The ionisation energy and electron affinity given here for 9 films with (11-20) faces that contain antimony were obtained by calculation, using PBEsol as implemented in Quantum ESPRESSO 7.5.

\begin{tabular}{lrrrr}
\hline
crystal & crystal structure & film & ionisation energy (eV) & electron affinity (eV) \\
\hline
CaZn2SbAs(11-20) & P3m1 & 6.4 Å & 4.1 & 3.5 \\
Al4GaSb4P(11-20) & R3m & 6.4 Å & 5.0 & 5.0 \\
GaInSbP(11-20) & R3m & 6.3 Å & 4.9 & 4.8 \\
BiSb3(11-20) & R3m & 8.8 Å & 4.3 & 4.2 \\
Al2Ga3SbAs4(11-20) & R3m & 6.1 Å & 5.1 & 4.9 \\
Ga5Sb2As2P(11-20) & R3m & 6.2 Å & 4.9 & 4.8 \\
In3Sb2As(11-20) & P3m1 & 9.0 Å & 4.7 & 4.0 \\
InBSb2(11-20) & P3m1 & 8.1 Å & 4.4 & 4.3 \\
AlIn4Sb5(11-20) & R3m & 6.8 Å & 4.7 & 4.6 \\
\hline
\end{tabular}

The electron affinity ranges from 3.5 eV for CaZn2SbAs(11-20) to 5.0 eV for Al4GaSb4P(11-20). There is a tendency, with some exceptions, for the electron affinity to be larger in crystals where the ionisation energy is higher. Compare In3Sb2As(11-20) with InBSb2(11-20). Although In3Sb2As(11-20) has the higher ionisation energy (4.7 eV, against 4.4 eV for InBSb2(11-20)), its electron affinity of 4.0 eV is smaller than the 4.3 eV of InBSb2(11-20). The mean electron affinity is 4.9 eV for the 4 crystals that contain gallium and 4.1 eV for all the others.